## Table of degree of spin polarisation near the Fermi level, Fermi velocity and net spin moment per atom for crystals of space group Imm2

The table below lists the degree of spin polarisation near the Fermi level, Fermi velocity and net spin moment per atom of 9 crystals of space group Imm2. All values were calculated with PBE in SIESTA. The crystal structures used here had been relaxed beforehand with PBEsol.

| crystal | degree of spin polarisation (%) | mean Fermi velocity (×10⁵ m/s) | net moment per atom (μB) |
|---|---|---|---|
| Ni3Pt | 79 | 1.9 | 0.59 |
| FeCoPd | 74 | 2.6 | 1.62 |
| CoNiCu | 73 | 2.4 | 0.76 |
| FeCoNi | 72 | 2.6 | 1.62 |
| Co3Pd | 70 | 3.3 | 1.39 |
| FeCoPt | 69 | 2.8 | 1.62 |
| MnFeCo2 | 9 | 3.2 | 2.20 |
| CoAgIr | 9 | 3.2 | 0.71 |
| CoRu3 | 5 | 4.0 | 0.15 |

Of all the crystals in the table, CoRu3 had the highest Fermi velocity (4.0 ×10⁵ m/s), and Ni3Pt had the lowest Fermi velocity (1.9 ×10⁵ m/s). When the crystals were compared, those with a higher degree of spin polarisation near the Fermi level mostly had a lower Fermi velocity.

The trend was broken by Co3Pd and MnFeCo2: although the degree of spin polarisation near the Fermi level of Co3Pd (70 %) was higher than that of MnFeCo2 (9 %), its Fermi velocity (3.3 ×10⁵ m/s) was higher than that of MnFeCo2 (3.2 ×10⁵ m/s). For the 3 crystals that contain nickel, the mean Fermi velocity came to 2.3 ×10⁵ m/s, compared with 3.2 ×10⁵ m/s for all the others.